The following table holds calculated values of the transverse speed of sound and longitudinal speed of sound for 10 elemental crystals. The calculations were done with PET-OMAD-S in UPET.

```
crystal  structure  transverse speed of sound (km/s)  longitudinal speed of sound (km/s)
Mg             fcc                             3.047                               5.928
Cu            R-3m                             2.385                               4.889
Nb           Fd-3m                             1.723                               4.770
Pd             hcp                             1.682                               4.465
Ga            Cmce                             2.080                               3.890
Te          P3_121                             2.014                               3.222
Te          P3_221                             1.989                               3.188
Te          P4/mmm                             0.948                               2.917
Bi           Pm-3m                             1.414                               2.669
Ba             hcp                             1.056                               1.783
```

A tendency can be seen for the longitudinal speed of sound to be higher where the transverse speed of sound is higher. This does not hold for Ga and Nb. The transverse speed of sound of Ga is higher (2.080 km/s against 1.723 km/s), but its longitudinal speed of sound is lower, at 3.890 km/s against 4.770 km/s. The transverse speed of sound ranges from 0.948 km/s for Te (P4/mmm) to 3.047 km/s for Mg.